Calculations with PBE+D3(BJ) in Quantum ESPRESSO 7.5 were carried out for 12 single layers. The resulting minimum direct gap and electron affinity are summarized in the table.

| crystal | minimum direct gap (eV) | electron affinity (eV) |
|---|---|---|
| LiBrO4 | 3.394 | 5.1 |
| LiGaCl4 | 3.384 | 4.5 |
| InCuP2Se6 | 0.597 | 4.4 |
| HgI2 | 1.842 | 4.3 |
| LaBiS2O | 0.902 | 4.3 |
| Bi2Sb4Te9 | 0.986 | 4.2 |
| BiSb5Te9 | 0.919 | 4.2 |
| BSb | 0.324 | 4.2 |
| BiSbI6 | 2.463 | 3.9 |
| ZnCdCl4 | 4.099 | 3.8 |
| LaI3 | 3.150 | 3.6 |
| AgI | 2.043 | 3.6 |

When the crystals are compared by minimum direct gap, no consistent pattern in the electron affinity emerges. When the table is divided into the 4 crystals that contain iodine and the others, mean electron affinities of 3.9 eV and 4.3 eV are found, respectively.